Point defects in crystals that contain lithium: outward shift of the neighbours, defect formation energy and maximum shift of a host atom

The table below gives the calculated outward shift of the neighbours, defect formation energy and maximum shift of a host atom of 10 point defects in crystals that contain lithium, obtained with PBEsol in GPAW 26.7.0.

```
crystal     crystal structure                                                                        defect  mean outward shift of neighbours (Å)  defect formation energy (eV)  max. shift of a host atom (Å)
Li2PdH4                I4/mmm                                                   H vacancy, cell of 27 atoms                                 -0.07                          1.19                          0.406
LiInTe2                  P3m1                   In-on-Te antisite (next to 3 In and 1 Li), cell of 36 atoms                                  0.05                          1.75                          1.069
LiGa2Ir                I4/mmm  Ir-on-Li antisite, +1.5% biaxial strain in the (001) plane, cell of 32 atoms                                 -0.01                          0.31                          0.052
Li2AgSn               Heusler                                           Li-on-Sn antisite, cell of 32 atoms                                  0.01                          0.49                          0.040
Cs4LiFeBr8             P4/mmm                                   Br vacancy (next to 1 Li), cell of 27 atoms                                  0.62                          0.16                          0.619
LiCl                     Immm         Cl vacancy, +1.6% biaxial strain in the (110) plane, cell of 31 atoms                                 -0.02                          4.63                          0.024
Li3Pb                   Fm-3m                                   Li vacancy (next to 8 Li), cell of 31 atoms                                 -0.13                          0.66                          0.128
LiGaS2                   P3m1                                                  Ga vacancy, cell of 35 atoms                                 -0.19                          4.22                          0.747
Li4Au2SiSn                R3m                                   Au vacancy (11-fold site), cell of 31 atoms                                 -0.04                          1.79                          0.223
Li2TaNbS6                  R3                             Nb-on-Li antisite (site 2 of 2), cell of 30 atoms                                 -0.08                          0.03                          0.382
```

Of these crystals, the Br vacancy in Cs4LiFeBr8 has the largest outward shift of the neighbours, at 0.62 Å, whilst the Ga vacancy in LiGaS2 has the smallest outward shift of the neighbours, at -0.19 Å. Across these crystals, the defect formation energy shows no clear trend with the outward shift of the neighbours.